## Minimum optical phonon frequency, lattice parameter a, elastic constant C13 and effective hole mass of crystals of space group P3m1 that contain selenium

Using the unnamed code at the PBE level, we have calculated the minimum optical phonon frequency, lattice parameter a, elastic constant C13 and effective hole mass of 9 crystals of space group P3m1 that contain selenium, and the table below sets them side by side.

| crystal | min. optical phonon at Γ (cm⁻¹) | a (Å) | C13 (GPa) | hole mass (mₑ) |
|---|---|---|---|---|
| Mg2Cd2TeSe3 | 29.40 | 4.41 | 28 | 0.42 |
| MgZn2Se3 | 46.33 | 4.11 | 31 | 0.28 |
| Be3HgSeS3 | 39.20 | 3.65 | 38 | 0.68 |
| Mg2Zn4Se5S | 29.75 | 4.07 | 32 | 0.40 |
| Cd3HgSeS3 | 24.98 | 4.25 | 34 | 0.15 |
| Mg6TeSe5 | 27.86 | 4.31 | 30 | 0.53 |
| Be3Cd3Se5S | 23.14 | 3.95 | 36 | 0.42 |
| Mg3ZnHg2Se6 | 17.98 | 4.28 | 31 | 0.26 |
| Pb6TeSe5 | 18.71 | 5.30 | 12 | 0.34 |

The table suggests that the lattice parameter a generally runs against the elastic constant C13: crystals whose elastic constant C13 is higher mostly have a lattice parameter a that is smaller. Cd3HgSeS3 is one case that doesn't fit. Its elastic constant C13 of 34 GPa is higher than the 31 GPa of MgZn2Se3. Its lattice parameter a of 4.25 Å is larger than the 4.11 Å of MgZn2Se3. Averaging over the 3 crystals that contain tellurium, we obtain a lattice parameter a of 4.67 Å, whereas the rest of the table gives 4.05 Å. Of the crystals in the table, Pb6TeSe5 has the largest lattice parameter a, 5.30 Å, and Be3HgSeS3 the smallest, 3.65 Å.